# Listing of work function and density of states near the Fermi level for films that contain titanium

Runs with PBE in SIESTA give the work function and density of states near the Fermi level of 15 films that contain titanium shown below. All structures were relaxed with PBEsol before these calculations.

```
crystal          crystal structure                    film  work function (eV)  DOS within 0.2 eV of the Fermi level (states/eV per atom)
TiNbSi2Ge2(100)                 C2                   8.5 Å                4.10                                                      0.591
TiNbCN(110)                 P4/mmm                   4.3 Å                2.81                                                      0.360
Ti2SnBrN3(110)              P4/mmm                  10.8 Å                4.27                                                      0.403
TiNi4Mo(110)                  C2/m                  10.1 Å                3.87                                                      0.834
Zr2TiN3(10-10)               P-3m1                   8.2 Å                3.05                                                      0.535
TiVO4(100)                    Cmmm                  12.9 Å                5.64                                                      0.276
TiSi2(010)                    Fddd                  12.3 Å                4.43                                                      0.495
TiNi2W(110)                 P4/mmm                   5.6 Å                3.56                                                      1.103
TiTaC2(001)                      –  9 Å, Ti at the surface                3.88                                                      0.267
Hf5TiC6(100)                  C2/m                   9.7 Å                2.97                                                      0.295
Ti2ZnPd(110)                     –  9 Å, Pd at the surface                3.67                                                      0.909
Hf2TiC3(001)                  Immm                  14.3 Å                2.98                                                      0.270
MgTi(110)                CsCl type                   9.4 Å                3.00                                                      1.349
TiMo3CN(010)                  Imm2                   6.4 Å                3.78                                                      0.646
Ti2Pd3(001)                   Cmcm                   9.1 Å                4.05                                                      0.916
```

The highest density of states near the Fermi level belongs to MgTi(110) (1.349 states/eV per atom), the lowest to TiTaC2(001) (0.267 states/eV per atom). No clear trend links work function to density of states near the Fermi level in this table.